Table of calculated maximum atomic spin moments: crystals that contain strontium

Calculations with PW91 in FLEUR were carried out for 6 crystals that contain strontium. The resulting maximum atomic spin moments are summarized in the table. The calculations were carried out on structures that had already been relaxed with PBEsol. No calculation is required for the mean atomic mass, which is determined by the formula.

```
crystal                    max. spin moment of an atom (μB)  mean atomic mass (u)
Sr2ZrRuO6 (P4/mmm)                                      1.0                  46.4
SrMnPbBi (I4/mmm)                                       3.8                 139.7
SrRuO3 (cubic perovskite)                               1.1                  47.3
Sr2ZrOsO6 (P4/mmm)                                      0.1                  55.3
SrFePbBi (I4/mmm)                                       2.6                 139.9
SrMnBi2 (I4/mmm)                                        3.8                 140.1
```

A broad positive relation between maximum atomic spin moment and mean atomic mass is seen: the crystals with a larger maximum atomic spin moment mostly show a higher mean atomic mass. An exception to this tendency is provided by Sr2ZrRuO6 and Sr2ZrOsO6: Sr2ZrRuO6 has the larger maximum atomic spin moment of the two (1.0 μB against 0.1 μB), yet its mean atomic mass (46.4 u) is lower than that of Sr2ZrOsO6 (55.3 u). Averaged over the 3 crystals that contain oxygen, the maximum atomic spin moment is 0.7 μB. For the other crystals, the average is 3.4 μB.